Using the unnamed code at the PBEsol level, we obtain the Young's modulus and transverse speed of sound of 17 crystals of three elements, listed in the table.

```
crystal    structure  Young's modulus (GPa)  transverse speed of sound (km/s)
VWC2           P-3m1                    549                               4.5
Co2SiGe         P2_1                    270                               3.6
Zr3CN            R-3                    254                               3.8
HfCdN2      I4_1/amd                    234                               2.9
Ge2SnN4           Cc                    177                               3.4
Co2AgW        P4/mmm                    171                               2.2
Ta2Al5Pt      P4/mmm                    166                               2.6
GaIn3N4         P3m1                    157                               3.0
ScAlN2         P-4m2                    157                               4.2
NiMoO4          Cmcm                    112                               3.0
ZnBi2O6       Pmn2_1                    111                               2.3
ZrTaCu2        P-6m2                    110                               2.0
BeAgN         P2_1/c                    108                               2.5
MgZnO2          Cmmm                     92                               2.9
Ga2SbAs         P3m1                     87                               2.5
Al2In3As5       Imm2                     80                               2.5
CaPbCl4         R-3m                     35                               1.8
```

The Young's modulus and the transverse speed of sound tend to move together: where the Young's modulus is higher, the transverse speed of sound is usually higher too. A comparison of Co2AgW and MgZnO2 runs against this tendency. Co2AgW has the higher Young's modulus of the two (171 GPa against 92 GPa), while its transverse speed of sound (2.2 km/s) is lower than that of MgZnO2 (2.9 km/s). The largest value of the Young's modulus belongs to VWC2 (549 GPa) and the smallest to CaPbCl4 (35 GPa).